The table lists 7 crystals that contain yttrium with their phonon-limited resistivity at 300 K, Fermi velocity and formation energy. All values were calculated with r2SCAN in the unnamed plane-wave code.

```
crystal	structure	resistivity from phonons at 300 K (μΩ cm)	mean Fermi velocity (×10⁵ m/s)	formation energy (eV/atom)
YHfN2	R-3m	12.26	9.10	-1.988
YZrN2	R-3m	13.91	8.39	-1.988
YAu2	I4/mmm	11.05	6.88	-0.932
YAu	CsCl type	26.06	6.87	-0.941
YMg3	Fm-3m	13.55	6.82	-0.103
YB2	P6/mmm	14.63	6.47	-0.642
YGe	Cmcm	28.83	5.00	-0.996
```

Crystals with a higher Fermi velocity tend to have a lower phonon-limited resistivity at 300 K. The rule is not strict. Compare YHfN2 and YAu2. The Fermi velocity of YHfN2 is higher, at 9.10 ×10⁵ m/s against 6.88 ×10⁵ m/s. Yet its phonon-limited resistivity at 300 K is higher: 12.26 μΩ cm against 11.05 μΩ cm. Among these crystals, the Fermi velocity of YHfN2 is highest, namely 9.10 ×10⁵ m/s. That of YGe is lowest, namely 5.00 ×10⁵ m/s.